## Mean nearest-neighbour distance and surface energy across films that contain nickel

Below are the mean nearest-neighbour distance and surface energy of 6 films that contain nickel, each calculated with SevenNet-0 using SevenNet 0.13.0.

| crystal | crystal structure | film | mean nearest-neighbour distance (Å) | surface energy (J/m²) |
|---|---|---|---|---|
| Ni3Pd(110) | Pmmm | 6.2 Å | 2.47 | 1.379 |
| CoNi2Cu(110) | Pmm2 | 4.0 Å | 2.38 | 1.652 |
| Ni2Ge(001) | Pnma | 3.6 Å | 2.38 | 1.567 |
| Co2NiSi6(11-20) | P-3m1 | 3.8 Å | 2.28 | 1.125 |
| NiWO4(001) | P2/c | 7.4 Å | 1.88 | 1.083 |
| NiAs2O6(11-20) | P-31m | 4.9 Å | 1.80 | 0.879 |

CoNi2Cu(110) has the highest surface energy here (1.652 J/m²), while NiAs2O6(11-20) has the lowest (0.879 J/m²). Where the mean nearest-neighbour distance is larger, the surface energy is usually higher too. I note an exception in Ni3Pd(110) and CoNi2Cu(110). The mean nearest-neighbour distance is 2.47 Å for Ni3Pd(110) and 2.38 Å for CoNi2Cu(110), and the surface energy is 1.379 J/m² and 1.652 J/m², so the surface energy of Ni3Pd(110) is lower.